## Exercise: comparing mean nearest-neighbour distance and in-plane Young's modulus across sheets that contain scandium

Here we look at 8 sheets that contain scandium. Their mean nearest-neighbour distance and in-plane Young's modulus were calculated with PET-OMAD-S, using UPET 0.3.1, and are collected in the table.

| crystal | mean nearest-neighbour distance (Å) | in-plane Young's modulus (N/m) |
|---|---|---|
| Sc2Ge2S5 | 2.573 | 130.22 |
| Sc2GeS4 | 2.484 | 117.84 |
| Sc2GeTe2Se2 | 2.709 | 94.25 |
| Sc2TeSe2 | 2.715 | 76.18 |
| Sc2GeTe4 | 2.825 | 74.96 |
| ScSnSbSe4 | 2.782 | 70.64 |
| Sc2Te2Se | 2.807 | 69.54 |
| ScSbTe2Se | 2.873 | 52.77 |

The in-plane Young's modulus ranges from 52.77 N/m for ScSbTe2Se up to 130.22 N/m for Sc2Ge2S5. On the whole, the in-plane Young's modulus decreases as the mean nearest-neighbour distance increases. Not every pair follows this. Although Sc2Ge2S5 has a larger mean nearest-neighbour distance than Sc2GeS4 (2.573 Å against 2.484 Å), its in-plane Young's modulus is higher (130.22 N/m against 117.84 N/m). Splitting the table helps: the 4 crystals that contain germanium average 104.32 N/m in in-plane Young's modulus, while the others average 67.28 N/m.